**Results: density of states near the Fermi level and volume per atom for crystals of four elements**

For 8 crystals of four elements I calculated the density of states near the Fermi level and volume per atom with LDA, using SIESTA. The results are in the table. The mean atomic mass column comes straight from the formula, not from the calculations.

| crystal | structure | mean atomic mass (u) | DOS within 0.2 eV of the Fermi level (states/eV per atom) | volume per atom (Å³) |
|---|---|---|---|---|
| AlCu2AgTe4 | I-42m | 97 | 0.61 | 26.7 |
| AlIr3Pb2I2 | Imm2 | 159 | 0.51 | 23.3 |
| Ti3TaSi3Ge | Pm | 60 | 0.46 | 14.6 |
| CuAuPt4Sn2 | Amm2 | 160 | 0.36 | 16.0 |
| CuAgPtSn | F-43m | 121 | 0.32 | 15.6 |
| TaWCN | R3m | 98 | 0.32 | 10.5 |
| YCoCuP2 | I-4m2 | 55 | 0.31 | 13.6 |
| Ni2PdRuSi4 | Pm | 55 | 0.21 | 12.6 |

On the whole, the volume per atom is larger where the density of states near the Fermi level is higher. An exception is TaWCN: its density of states near the Fermi level is higher than that of YCoCuP2 (0.32 states/eV per atom against 0.31 states/eV per atom), yet its volume per atom is smaller (10.5 Å³ against 13.6 Å³). The volume per atom ranges from 10.5 Å³ for TaWCN to 26.7 Å³ for AlCu2AgTe4.